Calculations with r2SCAN+SOC in the unnamed plane-wave code yield the density of states near the Fermi level, formation energy, density and mean nearest-neighbour distance of 13 crystals of two elements, which the table collects.

```
crystal   structure  DOS within 0.2 eV of the Fermi level (states/eV per atom)  formation energy (eV/atom)  density (g/cm³)  mean nearest-neighbour distance (Å)
CuAg3    Cu3Au type                                                       0.26                       0.087           10.135                                 2.82
Nb2V         I4/mmm                                                       1.55                       0.048            7.961                                 2.74
Al5Ag        P4/mmm                                                       0.34                       0.003            4.162                                 2.82
Al2Mo        P6/mmm                                                       0.51                      -0.174            5.546                                 2.59
LiPt7         Fm-3m                                                       1.10                      -0.252           19.249                                 2.76
LaZn      CsCl type                                                       1.00                      -0.327            6.408                                 3.25
ThIr5        P6/mmm                                                       1.05                      -0.473           18.743                                 2.72
Th2Si        I4/mcm                                                       0.66                      -0.570           10.011                                 3.09
Ti3Ir         Pm-3n                                                       1.25                      -0.627            8.959                                 2.57
Th3Si2       P4/mbm                                                       0.77                      -0.699            9.734                                 2.88
ThAs2        P4/nmm                                                       0.33                      -1.221            8.731                                 2.96
TaN           P-62m                                                       0.09                      -1.347           14.267                                 2.08
Zr2N      CdI2 type                                                       0.90                      -1.349            6.624                                 2.28
```

In this table, the mean nearest-neighbour distance and the formation energy are not related in any clear way. The formation energy ranges from -1.349 eV/atom for Zr2N to 0.087 eV/atom for CuAg3.